Calculated surface energy and mean nearest-neighbour distance of films with (111) faces

We report here the surface energy and mean nearest-neighbour distance of 6 films with (111) faces, each calculated with MEAM in LAMMPS.

\begin{tabular}{lrrrr}
\hline
crystal & crystal structure & film & surface energy (J/m²) & mean nearest-neighbour distance (Å) \\
\hline
Al(111) & fcc & 21.0 Å & 0.63 & 2.86 \\
Pd(111) & fcc & 13.7 Å & 1.43 & 2.74 \\
Ni(111) & fcc & 6.1 Å & 1.60 & 2.47 \\
FePd3(111) & Cu3Au type & 6.6 Å & 1.78 & 2.70 \\
Rh(111) & fcc & 10.9 Å & 2.60 & 2.69 \\
W(111) & bcc & 7.4 Å & 4.02 & 2.60 \\
\hline
\end{tabular}

A higher surface energy mostly goes together with a smaller mean nearest-neighbour distance. One departure from this trend involves Rh(111) and Ni(111): although the surface energy of Rh(111) is higher (2.60 J/m² versus 1.60 J/m²), its mean nearest-neighbour distance, 2.69 Å, is larger than that of Ni(111), 2.47 Å. Al(111) shows the largest mean nearest-neighbour distance in the set, 2.86 Å, and Ni(111) the smallest, 2.47 Å.